## Calculated values: work function, density of states near the Fermi level and maximum atomic spin moment of films that contain nickel

Here are work function, density of states near the Fermi level and maximum atomic spin moment of 10 films that contain nickel. Every number comes from a PBE calculation in VASP. Structures were not relaxed at this level but taken from a PBEsol relaxation.

\begin{tabular}{lrrrrr}
\hline
crystal & crystal structure & film & work function (eV) & DOS within 0.2 eV of the Fermi level (states/eV per atom) & max. spin moment of an atom (μB) \\
\hline
NiPd(11-20) & R-3m & 6.6 Å & 4.5 & 1.563 & 0.87 \\
Co2NiCu(100) & I4/mmm & 5.1 Å & 4.7 & 1.343 & 1.86 \\
CoNi2CuPt(001) & – & 12 Å, Pt at the surface & 5.4 & 1.340 & 1.66 \\
FeCo2Ni2(100) & – & 11 Å, Co at the surface & 4.6 & 1.163 & 2.66 \\
MnCo2Ni2Pt2W(110) & – & 8 Å, W at the surface & 5.1 & 1.133 & 2.78 \\
FeNi(10-10) & R-3m & 5.7 Å & 4.6 & 1.130 & 2.85 \\
CrFeNiCu(110) & P4mm & 3.4 Å & 4.5 & 1.103 & 2.80 \\
CoNiCu(100) & C2/m & 18.3 Å & 5.2 & 1.021 & 1.73 \\
FeCoNi2(110) & Pmmm & 8.0 Å & 5.1 & 0.886 & 2.79 \\
Fe2CoNi(110) & P4/mmm & 8.1 Å & 4.8 & 0.798 & 2.90 \\
\hline
\end{tabular}

The highest density of states near the Fermi level in the table belongs to NiPd(11-20) (1.563 states/eV per atom), the lowest to Fe2CoNi(110) (0.798 states/eV per atom). As density of states near the Fermi level goes up, maximum atomic spin moment mostly goes down: entries with a higher density of states near the Fermi level usually show a smaller maximum atomic spin moment. MnCo2Ni2Pt2W(110) and CoNiCu(100) do not fit the tendency. The density of states near the Fermi level of MnCo2Ni2Pt2W(110) is higher (1.133 states/eV per atom against 1.021 states/eV per atom), while its maximum atomic spin moment is larger (2.78 μB against 1.73 μB). The 5 crystals that contain iron have a mean density of states near the Fermi level of 1.016 states/eV per atom, the rest a mean of 1.280 states/eV per atom.